We calculated the density and volume per atom of 11 crystals of space group C2/m that contain selenium with WC, using SIESTA 5.4.2, and list them in the table. Only the mean atomic mass is not a calculated result. It is obtained from the formula.

```
crystal     mean atomic mass (u)  density (g/cm³)  volume per atom (Å³)
Sr2MgB2Se6                 63.18             4.32                 24.28
Cs2PbSe3                  118.32             4.99                 39.39
GaInSe3                    84.29             5.65                 24.76
Ge6TeSe5                   79.85             5.69                 23.32
Ge5Sn2Se7                  82.38             5.72                 23.92
Ge3SnSe4                   81.56             5.79                 23.41
Se                         78.97             5.82                 22.51
TiPtSn2Se8                 92.68             6.13                 25.11
ZrPtSn2Se8                 96.29             6.19                 25.84
HfPtSn2Se8                103.56             6.68                 25.75
SnPb5Se6                  135.71             7.89                 28.56
```

The volume per atom and the mean atomic mass largely go together: a larger volume per atom usually comes with a higher mean atomic mass. Sr2MgB2Se6 and Ge6TeSe5 provide a counterexample. The volume per atom of Sr2MgB2Se6 is larger (24.28 Å³ against 23.32 Å³), but the mean atomic mass of Sr2MgB2Se6 is lower (63.18 u against 79.85 u). The volume per atom follows no steady trend along TiPtSn2Se8 25.11 Å³, ZrPtSn2Se8 25.84 Å³, HfPtSn2Se8 25.75 Å³, although only one element changes, down its group. At 39.39 Å³, the volume per atom of Cs2PbSe3 is the largest in the table. At the other end stands Se, whose volume per atom of 22.51 Å³ is the smallest.